Crystals that contain yttrium: density and volume per atom

Using GPAW 26.7.0, the density and volume per atom were calculated at the PBEsol level for 16 crystals that contain yttrium, and the values are summarised in the following table. Unlike the other columns, the mean atomic mass is obtained from the formula rather than from the calculations. These calculations cannot establish whether every crystal considered here can actually be synthesised. Some are known only as hypothetical structures.

```
crystal             mean atomic mass (u)  density (g/cm³)  volume per atom (Å³)
LaYGa4Pt4 (P4mm)                  128.70           11.504                 18.58
YOs2Si2 (I4/mmm)                  105.11           10.638                 16.41
Y2FeCo3B4 (C222)                   45.37            6.513                 11.57
YTaGe2O6 (Fm-3m)                   51.11            6.098                 13.92
Y2MgO4 (I4/mmm)                    38.02            5.369                 11.76
Y3SeS2 (Immm)                      68.30            5.359                 21.16
Ba4Y2ScGaSe10 (Cm)                 90.64            5.319                 28.30
YAlSe3 (Imma)                      70.56            5.114                 22.91
YScAlN3 (Imm2)                     33.81            4.919                 11.41
YScO3 (R3c)                        36.37            4.793                 12.60
RbYCdN2 (Pm)                       62.96            4.384                 23.85
Y4MgP4O (P-43m)                    51.98            4.126                 20.92
Cs2YAsSe (P-6m2)                  101.72            3.972                 42.53
NaYSeS (Cm)                        55.73            3.948                 23.44
KYF4 (R-3m)                        34.00            3.626                 15.57
YMg (CsCl type)                    56.61            3.549                 26.48
```

Cs2YAsSe shows the largest volume per atom (42.53 Å³) and YScAlN3 the smallest (11.41 Å³). A larger volume per atom is, on the whole, accompanied by a higher mean atomic mass. The comparison of YMg with LaYGa4Pt4 runs counter to this trend. Although YMg has the larger volume per atom of the two (26.48 Å³ against 18.58 Å³), its mean atomic mass is lower (56.61 u against 128.70 u).